# Table of crystals of four elements with their volume per atom and isotopically pure lattice thermal conductivity at 300 K

Here we compare 9 crystals of four elements by their volume per atom and isotopically pure lattice thermal conductivity at 300 K. All values come from calculations with PBEsol in the unnamed code.

```
crystal             volume per atom (Å³)  lattice thermal conductivity at 300 K, single isotopes (W/(m K))
MgAg2SnTe4 (I-42m)                32.694                                                              1.33
TlAgHg2Te4 (I-42m)                34.296                                                              1.57
Al2CuAgTe4 (I-4)                  28.306                                                              4.89
AlIn2BiAs2 (Cm)                   29.042                                                              5.51
Mg2GaIn3O8 (R-3m)                 12.219                                                             16.17
Al3Ga2InAs6 (P3m1)                23.617                                                             18.83
AlGa3Sb2As2 (Cmm2)                25.629                                                             21.57
Al3InAsP3 (Pmm2)                  22.178                                                             26.57
GaB2SbAs2 (P3m1)                  17.897                                                             48.06
```

As a rule, the isotopically pure lattice thermal conductivity at 300 K is lower where the volume per atom is larger. The tendency does not hold for AlGa3Sb2As2 and Mg2GaIn3O8. Although AlGa3Sb2As2 has a larger volume per atom (25.629 Å³ against 12.219 Å³), its isotopically pure lattice thermal conductivity at 300 K is higher than that of Mg2GaIn3O8 (21.57 W/(m K) against 16.17 W/(m K)). The mean isotopically pure lattice thermal conductivity at 300 K is 2.60 W/(m K) among the 3 crystals that contain tellurium, compared with 22.79 W/(m K) among the others.